Computed linear thermal expansion coefficient at 300 K and lattice parameter a for crystals of space group Pm-3n

The table lists the linear thermal expansion coefficient at 300 K and lattice parameter a of 10 crystals of space group Pm-3n, calculated with PET-OMAD-S in UPET.

| crystal | linear thermal expansion at 300 K (×10⁻⁶/K) | a (Å) |
|---|---|---|
| V3Ge | 10.2 | 4.702 |
| Nb3Sb | 8.0 | 5.239 |
| Ti3Sb | 11.6 | 5.152 |
| V3Sb | 8.7 | 4.871 |
| Mo3Ge | 6.4 | 4.905 |
| Al3Pt | 19.3 | 4.941 |
| Zr3Hg | 9.6 | 5.516 |
| Ta3Sb | 7.8 | 5.239 |
| GaMo3 | 6.5 | 4.910 |
| Nb3Os | 5.1 | 5.118 |

In this table, the lattice parameter a and the linear thermal expansion coefficient at 300 K show no clear relation. The linear thermal expansion coefficient at 300 K ranges from 5.1 ×10⁻⁶/K for Nb3Os to 19.3 ×10⁻⁶/K for Al3Pt.